The density and volume per atom reported here for 14 crystals of space group Cmcm are calculated values. They were obtained with VASP 6.6.1, using PBE. Mean atomic masses were obtained from the chemical formulas rather than from the calculations.

\begin{tabular}{lrrr}
\hline
crystal & density (g/cm³) & volume per atom (Å³) & mean atomic mass (u) \\
\hline
B3N & 2.070 & 9.31 & 11.61 \\
Mg5SiN2 & 2.096 & 17.59 & 22.20 \\
AlB2N3 & 2.359 & 10.63 & 15.10 \\
KI & 2.971 & 46.38 & 83.00 \\
TiAl & 3.760 & 16.53 & 37.42 \\
BaS & 4.179 & 33.65 & 84.70 \\
LiGeN & 4.416 & 11.73 & 31.19 \\
BaAs & 5.215 & 33.79 & 106.13 \\
Si2Bi & 6.167 & 23.80 & 88.38 \\
BiS & 7.581 & 26.40 & 120.52 \\
Fe & 7.778 & 11.92 & 55.84 \\
CaIrO3 & 7.984 & 11.66 & 56.06 \\
TbO & 8.210 & 17.69 & 87.46 \\
HfGe2 & 9.895 & 18.11 & 107.92 \\
\hline
\end{tabular}

The densities and mean atomic masses in the table are broadly correlated: crystals with a higher density mostly show a higher mean atomic mass. Counter to this tendency, the mean atomic mass of CaIrO3 (56.06 u) is lower than that of BaAs (106.13 u), even though the density of CaIrO3 is higher (7.984 g/cm³ vs 5.215 g/cm³). More room is taken up per atom in BaAs than in CaIrO3, at 33.79 Å³ and 11.66 Å³ respectively. For this reason BaAs is the less dense of the two, although its atoms are heavier. Among the crystals in the table, 4 contain nitrogen. Their mean density is 2.735 g/cm³, while that of the others is 6.374 g/cm³. The density is highest for HfGe2 (9.895 g/cm³) and lowest for B3N (2.070 g/cm³).

Volumes calculated with PBE are generally slightly larger than measured ones, so that the densities are slightly underestimated.